## Density, static permittivity, formation energy and electronic permittivity of crystals that contain oxygen

Below are 13 crystals that contain oxygen with their density, static permittivity, formation energy and electronic permittivity. The values come from PBEsol calculations run in VASP 6.6.1.

<table>
<tr><th>crystal</th><th>structure</th><th>density (g/cm³)</th><th>static relative permittivity</th><th>formation energy (eV/atom)</th><th>electronic relative permittivity</th></tr>
<tr><td>SiO2</td><td>P2_13</td><td>2.16</td><td>4.0</td><td>-2.88</td><td>2.2</td></tr>
<tr><td>InH3O3</td><td>P6_3/m</td><td>4.32</td><td>6.6</td><td>-1.23</td><td>3.3</td></tr>
<tr><td>SiGe3N4O2</td><td>P1</td><td>4.15</td><td>7.2</td><td>-0.94</td><td>3.9</td></tr>
<tr><td>Li2ZrO3</td><td>C2/c</td><td>4.24</td><td>27.6</td><td>-2.83</td><td>4.2</td></tr>
<tr><td>SiO2</td><td>fluorite</td><td>4.24</td><td>35.1</td><td>-1.76</td><td>4.4</td></tr>
<tr><td>GeO2</td><td>P4_2/mnm</td><td>6.14</td><td>13.9</td><td>-1.79</td><td>4.4</td></tr>
<tr><td>SrHfO3</td><td>R-3c</td><td>7.75</td><td>55.7</td><td>-3.51</td><td>4.4</td></tr>
<tr><td>ZrGe2SnO8</td><td>Cmmm</td><td>6.09</td><td>18.0</td><td>-2.13</td><td>4.7</td></tr>
<tr><td>Sc2O3</td><td>R-3c</td><td>3.96</td><td>20.4</td><td>-3.63</td><td>4.8</td></tr>
<tr><td>Sr4ZrHf2TiO12</td><td>P4/m</td><td>6.58</td><td>71.3</td><td>-3.42</td><td>4.9</td></tr>
<tr><td>Sr2LiReO6</td><td>I4/m</td><td>6.37</td><td>23.1</td><td>-2.42</td><td>4.9</td></tr>
<tr><td>Hf3SnO8</td><td>P-43m</td><td>9.96</td><td>33.6</td><td>-3.15</td><td>5.1</td></tr>
<tr><td>CaTiO3</td><td>Pnma</td><td>4.08</td><td>506.1</td><td>-3.28</td><td>6.3</td></tr>
</table>

CaTiO3 has the highest static permittivity in the table, 506.1. The lowest static permittivity belongs to SiO2 (P2_13), at 4.0. Where the electronic permittivity is higher, the static permittivity is mostly higher too. Not every crystal fits. Sr2LiReO6 has the higher electronic permittivity (4.9, against 4.4 for SrHfO3) but the lower static permittivity (23.1, against 55.7).